## Calculated maximum zone-centre phonon frequency without LO shift and density of crystals of space group P2_1/m

Here we compare 11 crystals of space group P2_1/m by their maximum zone-centre phonon frequency without LO shift and density. The values are not measured but calculated, with SevenNet-l3i5 in SevenNet 0.13.0.

| crystal | max. phonon at Γ, no LO shift (cm⁻¹) | density (g/cm³) |
|---|---|---|
| CoNiB2 | 687.2 | 7.3 |
| Pt2SiGe | 350.3 | 12.5 |
| HfTiGe2 | 270.4 | 8.9 |
| BaTeCNCl | 2043.7 | 3.8 |
| TaNb3N4 | 575.0 | 9.6 |
| In2NiPd | 189.0 | 9.3 |
| PdIrSi2 | 389.8 | 9.9 |
| Hf2NiPtSi2 | 352.3 | 11.9 |
| AuPtSi2 | 377.1 | 10.9 |
| MoTeO6 | 940.2 | 4.6 |
| Ge2SnN4 | 837.8 | 5.4 |

The highest density in the table belongs to Pt2SiGe, at 12.5 g/cm³, and the lowest to BaTeCNCl, at 3.8 g/cm³. Crystals with a higher density mostly have a lower maximum zone-centre phonon frequency without LO shift. An exception is PdIrSi2: its density is higher than that of HfTiGe2 (9.9 g/cm³ against 8.9 g/cm³), yet its maximum zone-centre phonon frequency without LO shift is higher (389.8 cm⁻¹ against 270.4 cm⁻¹). Among the crystals listed, 3 contain platinum. Their density averages 11.8 g/cm³, compared with 7.3 g/cm³ for the others.